Computed minimum optical phonon frequency and elastic constant C13 of selected crystals of space group P-4m2

The minimum optical phonon frequency and elastic constant C13 of 14 crystals of space group P-4m2 are given in the table below. None of these values is measured: each was calculated with MACE-MPA-0 in MACE 0.3.16.

| crystal | min. optical phonon at Γ (cm⁻¹) | C13 (GPa) |
|---|---|---|
| Cs2Sr2Br3Cl3 | 18.4 | 6 |
| RbScNiN2 | 60.3 | 24 |
| LiTlSnP2 | 36.0 | 24 |
| MgFeTe2 | 55.3 | 35 |
| Al2SbAs | 81.5 | 49 |
| ZrHfO4 | 38.7 | 59 |
| AlIn5P6 | 50.4 | 60 |
| HfMo2SnO8 | 55.1 | 89 |
| Mg2Fe3Co3C2 | 94.6 | 102 |
| V3Ga2Fe3C2 | 72.3 | 113 |
| Mn2Ni3Rh3 | 120.9 | 145 |
| Nb2Co2SiGe | 139.6 | 146 |
| Fe4Ni7Pt5 | 61.5 | 170 |
| TiNb3Co8 | 66.7 | 178 |

There is a general tendency for the elastic constant C13 to be higher where the minimum optical phonon frequency is higher. One exception concerns Mg2Fe3Co3C2 and Fe4Ni7Pt5. The minimum optical phonon frequency is higher for Mg2Fe3Co3C2 (94.6 cm⁻¹) than for Fe4Ni7Pt5 (61.5 cm⁻¹), while the elastic constant C13 of Mg2Fe3Co3C2, at 102 GPa, is lower than that of Fe4Ni7Pt5, at 170 GPa. This type of calculation does not establish that every crystal listed can be made. Some of them exist only on paper.